**Calculated electron affinity, ionisation energy and band gap for films with (100) faces**

For this table we calculated the electron affinity, ionisation energy and band gap of 17 films with (100) faces, using PBEsol as implemented in VASP.

| crystal | crystal structure | film | electron affinity (eV) | ionisation energy (eV) | band gap (eV) |
|---|---|---|---|---|---|
| In5As4P(100) | I-4m2 | 6.4 Å | 4.6 | 4.949 | 0.36 |
| MgZn2S3(100) | I-4m2 | 3.8 Å | 3.3 | 6.275 | 2.96 |
| SnPb3Te2Se2(100) | C2/m | 21.6 Å | 3.7 | 3.920 | 0.21 |
| CaLi2SiO4(100) | I-42m | 12.6 Å | 3.0 | 6.906 | 3.94 |
| In2Te5(100) | I4/m | 12.0 Å | 4.4 | 5.384 | 0.97 |
| Li2CN2(100) | I4/mmm | 7.3 Å | 1.3 | 4.963 | 3.64 |
| In5SbP4(100) | I-4m2 | 8.5 Å | 4.0 | 4.714 | 0.73 |
| Pb3Se2S(100) | Immm | 8.5 Å | 3.6 | 4.632 | 1.07 |
| Ag3PS4(100) | Pmn2_1 | 3.8 Å | 3.5 | 5.298 | 1.81 |
| KLaHf2O6(100) | I-42m | 8.5 Å | 2.2 | 5.907 | 3.67 |
| Ga2AsP(100) | P-4m2 | 13.7 Å | 4.3 | 5.024 | 0.69 |
| Cs2SnBrCl5(100) | I4mm | 11.1 Å | 4.6 | 6.991 | 2.40 |
| Bi2SeO2(100) | I4/mmm | 7.7 Å | 3.5 | 4.896 | 1.42 |
| BaScIO2(100) | Cmcm | 9.1 Å | 4.0 | 4.340 | 0.29 |
| In5Bi2P3(100) | I-4m2 | 8.8 Å | 4.2 | 4.315 | 0.15 |
| Ga3AsP2(100) | I-4m2 | 5.8 Å | 5.0 | 5.194 | 0.17 |
| Al3Ga2Sb5(100) | C2 | 9.7 Å | 4.1 | 4.625 | 0.50 |

As a rule of thumb for this set, the larger the band gap, the higher the ionisation energy, with some exceptions. One exception is Pb3Se2S(100). Its band gap is larger than that of Ga3AsP2(100) (1.07 eV against 0.17 eV), yet its ionisation energy is lower (4.632 eV against 5.194 eV). If you split the table, the 3 crystals that contain selenium come to a mean ionisation energy of 4.483 eV, compared with 5.349 eV for the rest.